We ran PET-OMat-S calculations in UPET on 7 crystals that contain aluminium, and the table shows the resulting minimum optical phonon frequency, shear modulus and elastic constant C11.

```
crystal	min. optical phonon at Γ (cm⁻¹)	shear modulus (GPa)	C11 (GPa)
AlAgHg2S4 (I-42m)	29.38	18.4	71.19
Zr3Hf2Al (R32)	71.17	34.6	129.35
Al2CoAg (Heusler)	123.34	39.7	151.39
ZrAlC2 (R-3m)	173.45	66.1	335.14
AlCo4Mo (F-43m)	-92.04	84.8	292.51
Al2FeRuO6 (R3)	166.48	89.3	327.66
ZrHfAl4C5 (R3m)	97.58	129.6	364.87
```

On the whole, the shear modulus follows the elastic constant C11: where the elastic constant C11 is higher, the shear modulus tends to be higher too. ZrAlC2 and AlCo4Mo break the pattern: ZrAlC2 has the higher elastic constant C11 of the two (335.14 GPa versus 292.51 GPa), and still its shear modulus (66.1 GPa) is lower than that of AlCo4Mo (84.8 GPa). In the phonon table, frequencies are listed with a negative sign when they are imaginary, and any such entry means the structure is not stable in the form given here.